This table summarizes volume per atom, effective electron mass and band gap of 18 crystals that contain fluorine, as computed at the PBEsol level with CP2K 2026.2. Mean atomic mass is derived from composition, not from the calculations.

```
crystal,volume per atom (Å³),electron mass (mₑ),mean atomic mass (u),band gap (eV)
AlF3 (R-3c),10.921,0.6,21,7.7
CsRbMg2F6 (P4/mmm),14.367,0.4,38,6.7
LuYF6 (Fm-3m),19.899,0.6,47,6.3
Rb2MgF4 (I4/mmm),16.586,0.5,39,6.2
CsNaF2 (R-3m),19.088,0.5,48,5.6
LiGaF4 (P-43m),12.829,0.7,25,5.4
MgZnF4 (I4_1md),11.523,0.5,28,4.4
LuYCl5F (I4mm),31.424,0.6,58,3.7
BaCdF4 (R-3m),16.485,0.5,54,3.6
CsZnF3 (cubic perovskite),15.054,0.4,51,3.5
LiPF4 (P-43m),13.831,2.0,19,3.3
Ba2ScGaO4F2 (I4/mmm),13.726,0.4,49,3.1
RbCdF3 (cubic perovskite),17.485,0.4,51,2.9
TlF (zinc blende),27.424,0.5,112,2.9
KCdF3 (cubic perovskite),17.161,0.4,42,2.9
Cs3RbAg2Bi2F12 (P-4m2),20.465,0.7,67,2.4
Rb2MnF4 (I4/mmm),17.752,0.5,43,2.3
MnInF3 (R3m),15.082,0.4,45,0.9
```

- Among all entries, LuYCl5F has the largest volume per atom at 31.424 Å³, while AlF3 has the smallest at 10.921 Å³.
- Crystals with a larger volume per atom tend to have a higher mean atomic mass as well.
- An exception is Rb2MgF4, whose volume per atom of 16.586 Å³ exceeds that of Ba2ScGaO4F2 (13.726 Å³), yet whose mean atomic mass (39 u) is lower than that of Ba2ScGaO4F2 (49 u).
- A further exception is Rb2MnF4: its volume per atom of 17.752 Å³ is larger than the 15.054 Å³ of CsZnF3, yet its mean atomic mass of 43 u is lower than that of CsZnF3 (51 u).

Compared with measurements, PBEsol usually gives band gaps that are too small. No conclusion on whether these crystals can be made follows from the calculations, and some have never been made.